Calculations with optB86b-vdW in VASP supply the densities of states near the Fermi level of the 9 crystals that contain silicon gathered in the following table. Prior to the calculations, PBEsol was used to relax the crystal structures. Unlike the other columns, the mean atomic mass comes from the formula, not from the calculations.

| crystal | structure | DOS within 0.2 eV of the Fermi level (states/eV per atom) | mean atomic mass (u) |
|---|---|---|---|
| Ti2Pt2Si3Ge | Pm | 0.619 | 80.35 |
| TaWSi4 | Cmmm | 0.239 | 79.52 |
| TaSi2 | P6_222 | 0.339 | 79.04 |
| MoSi | P2_13 | 0.674 | 62.02 |
| ZrHfV2Si4 | Pmmm | 0.569 | 60.49 |
| SiGe2C | Pmn2_1 | 0.241 | 46.34 |
| NiSi | Pnma | 0.257 | 43.39 |
| VSi2 | P6_222 | 0.563 | 35.70 |
| VSi2 | P6_422 | 0.579 | 35.70 |

Within this set, knowing the density of states near the Fermi level gives no clear indication of the mean atomic mass. With 0.674 states/eV per atom, MoSi has the highest density of states near the Fermi level in the table, and TaWSi4 has the lowest, at 0.239 states/eV per atom.

Although ZrHfV2Si4 and VSi2 (P6_422) are almost alike in density of states near the Fermi level, at 0.569 states/eV per atom and 0.579 states/eV per atom, their mean atomic masses of 60.49 u and 35.70 u are clearly apart. Averaged over the 3 crystals that contain vanadium, the density of states near the Fermi level comes to 0.570 states/eV per atom, while the others average 0.395 states/eV per atom.